This table collects 10 gallium-doped crystals together with their distance to the site's neighbours and substitution energy. The values come from calculations with r2SCAN, run in the unnamed plane-wave code.

| crystal | crystal structure | defect | mean distance to neighbours (Å) | substitution energy (eV) |
|---|---|---|---|---|
| AlN | wurtzite | Ga-doped, +2.4% biaxial strain in the (0001) plane, cell of 72 atoms | 1.97 | 1.9 |
| HgS | zinc blende | Ga-doped, cell of 54 atoms | 2.33 | -1.1 |
| Si2Sn | Cm | Ga-doped, cell of 36 atoms | 2.47 | -0.2 |
| KHgAs | P6_3/mmc | Ga-doped, cell of 24 atoms | 2.49 | 0.2 |
| Ta2Si | Ibam | Ga-doped, −1% biaxial strain in the (100) plane, cell of 24 atoms | 2.62 | 1.0 |
| AlAs | NiAs type | Ga-doped, cell of 48 atoms | 2.65 | 0.8 |
| AlPd | CsCl type | Ga-doped, cell of 32 atoms | 2.66 | 0.7 |
| CdHg2Te3 | C2 | Ga-doped, cell of 24 atoms | 2.66 | 0.5 |
| ZrTiSi2 | Pmn2_1 | Ga-doped, cell of 32 atoms | 2.68 | 0.5 |
| HgZnTe2 | R3m | Ga-doped, cell of 28 atoms | 2.80 | 1.1 |

The substitution energy runs from -1.1 eV for Ga-doped HgS up to 1.9 eV for Ga-doped AlN. For this set of crystals, there is no clear link between the distance to the site's neighbours and the substitution energy.